**Crystals that contain cadmium: elastic constant C11, bulk modulus and density**

For this report, 6 crystals that contain cadmium were studied. Their elastic constant C11, bulk modulus and density, as calculated with MACE-MPA-0 in MACE 0.3.16, are shown in the table.

| crystal | C11 (GPa) | bulk modulus (GPa) | density (g/cm³) |
|---|---|---|---|
| MgCd4S5 (R3m) | 73 | 52 | 4.106 |
| MgCd4O5 (R-3m) | 188 | 126 | 7.188 |
| MgZnCd4O6 (P3m1) | 122 | 96 | 5.712 |
| Zn3CdSiSnO8 (R3m) | 204 | 151 | 5.915 |
| Nb2Cd3As4 (P-43m) | 82 | 59 | 6.132 |
| Ga3InCd2O8 (R-3m) | 213 | 139 | 6.433 |

The elastic constant C11 and the bulk modulus seem to follow each other: in most cases, a crystal with a higher elastic constant C11 also has a higher bulk modulus. Ga3InCd2O8 departs from this tendency: its elastic constant C11 is higher than that of Zn3CdSiSnO8 (213 GPa against 204 GPa), yet its bulk modulus is lower (139 GPa against 151 GPa).